Here we look at 12 crystals that contain carbon. Their Debye temperature, linear thermal expansion coefficient at 300 K and shear modulus were calculated with PET-OMAD-S, using UPET, and are given in the table.

| crystal | structure | elastic Debye temperature (K) | linear thermal expansion at 300 K (×10⁻⁶/K) | shear modulus (GPa) |
|---|---|---|---|---|
| Ti2NbCN2 | I4mm | 781.2 | 6.00 | 164.6 |
| Si4GeC3 | P-43m | 760.9 | 1.95 | 104.8 |
| Mo3PC2 | R32 | 658.2 | 4.76 | 165.9 |
| Lu3TlC | Pm-3m | 281.3 | 9.97 | 65.3 |
| HfTa2C3 | I4/mmm | 501.1 | 5.73 | 163.1 |
| ZrTa2C3 | Immm | 531.5 | 5.57 | 154.9 |
| Y3PbC | Pm-3m | 346.1 | 11.27 | 63.2 |
| Ge5C | I-4m2 | 361.6 | 5.81 | 46.6 |
| Sc6InSnC2 | Fm-3m | 526.0 | 7.64 | 85.9 |
| Y3InC | Pm-3m | 381.2 | 6.74 | 62.0 |
| Mo3P2C | R32 | 587.6 | 5.50 | 134.4 |
| Hf2TiC3 | Immm | 566.8 | 6.43 | 160.1 |

In general, the linear thermal expansion coefficient at 300 K goes down as the Debye temperature goes up, although not in every case. This does not hold for Ti2NbCN2 and ZrTa2C3, though: the Debye temperature of Ti2NbCN2 is higher (781.2 K compared with 531.5 K), yet its linear thermal expansion coefficient at 300 K is larger than that of ZrTa2C3 (6.00 ×10⁻⁶/K compared with 5.57 ×10⁻⁶/K).